Calculated density of states near the Fermi level and mean nearest-neighbour distance of films with (311) faces

What follows is a table of 11 films with (311) faces. The density of states near the Fermi level and mean nearest-neighbour distance given for each were calculated in the unnamed code with r2SCAN.

```
crystal     crystal structure    film  DOS within 0.2 eV of the Fermi level (states/eV per atom)  mean nearest-neighbour distance (Å)
Fe3Pt(311)         Cu3Au type   4.4 Å                                                        0.7                                 2.49
Co3Rh(311)         Cu3Au type   5.4 Å                                                        0.8                                 2.43
InPt3(311)         Cu3Au type   6.0 Å                                                        0.8                                 2.70
Ni3Ge(311)         Cu3Au type   5.3 Å                                                        1.0                                 2.37
VIr3(311)          Cu3Au type   4.6 Å                                                        1.0                                 2.51
GaFe3(311)         Cu3Au type   4.3 Å                                                        0.6                                 2.43
CuAu3(311)         Cu3Au type   7.2 Å                                                        0.3                                 2.64
Ni3Si(311)         Cu3Au type   6.3 Å                                                        0.9                                 2.26
ThB6(311)               Pm-3m   4.9 Å                                                        0.2                                 1.81
FeNi3(311)         Cu3Au type   5.3 Å                                                        0.8                                 2.39
LiAl3(311)         Cu3Au type  12.1 Å                                                        0.3                                 2.75
```

Of all the crystals in the table, LiAl3(311) has the largest mean nearest-neighbour distance, 2.75 Å, and ThB6(311) the smallest, 1.81 Å. In this set of crystals, knowing the mean nearest-neighbour distance tells us little about the density of states near the Fermi level. The two show no clear connection.